## Table: lattice parameter a and band gap of crystals of space group P3m1 that contain nitrogen

The following 8 crystals of space group P3m1 that contain nitrogen were calculated with PBE+D3(BJ) in SIESTA 5.4.2. The table gives their lattice parameter a and band gap. No calculation is needed for the mean atomic mass, which is fixed by the formula.

```
crystal      a (Å)  band gap (eV)  mean atomic mass (u)
GaAlN2      3.1571           2.89                  31.2
MgSiN2      3.0943           1.45                  20.1
LuCuIN      3.7447           1.32                  94.9
AlGa3In2N6  3.2995           0.46                  45.8
AlIn3As3N   4.0641           0.00                  76.3
Al2PN       3.4630           0.00                  24.7
MgSnN2      3.4546           0.00                  42.8
MgGeN2      3.2401           0.00                  31.2
```

The largest and smallest values of lattice parameter a are found for AlIn3As3N (4.0641 Å) and MgSiN2 (3.0943 Å) respectively. The mean atomic mass mostly increases along with the lattice parameter a, with some exceptions. One exception is Al2PN compared with AlGa3In2N6. Its lattice parameter a of 3.4630 Å exceeds the 3.2995 Å of AlGa3In2N6, while its mean atomic mass of 24.7 u is lower than the 45.8 u of AlGa3In2N6. For MgSiN2 3.0943 Å, MgGeN2 3.2401 Å, MgSnN2 3.4546 Å, where only one element changes down a group, each step gives a larger value of lattice parameter a. Splitting the table, the 3 crystals that contain magnesium give a mean lattice parameter a of 3.2630 Å and the others a mean of 3.5457 Å.